**Computed lattice parameter a, density, lattice parameter b and reflectance at 589 nm for crystals of space group Cc that contain sulfur**

For 6 crystals of space group Cc that contain sulfur, the lattice parameter a, density, lattice parameter b and reflectance at 589 nm were calculated with PBEsol using VASP 6.6.1. The results are tabulated below. These calculations did not show whether all of these crystals can be made, and some exist only on paper.

| crystal | a (Å) | density (g/cm³) | b (Å) | reflectance at 589 nm (%) |
|---|---|---|---|---|
| In2S3 | 11.960 | 4.3 | 6.932 | 24.79 |
| GaInS3 | 11.543 | 3.9 | 6.666 | 24.04 |
| Ga2S3 | 11.099 | 3.7 | 6.380 | 24.02 |
| Ga2TeSeS | 10.146 | 4.7 | 10.090 | 30.92 |
| AlGaTeSeS | 10.143 | 4.2 | 10.059 | 27.98 |
| Al2TeSeS | 10.121 | 3.7 | 10.060 | 24.60 |

The reflectance at 589 nm was highest for Ga2TeSeS, with 30.92 %, and lowest for Ga2S3, with 24.02 %. A higher density tended to go with a higher reflectance at 589 nm. In2S3 and AlGaTeSeS went against this tendency. In2S3 had the higher density (4.3 g/cm³ against 4.2 g/cm³), yet its reflectance at 589 nm (24.79 %) was lower than that of AlGaTeSeS (27.98 %). For the 3 entries that contain selenium, the mean reflectance at 589 nm came to 27.83 %. For the others it came to 24.28 %.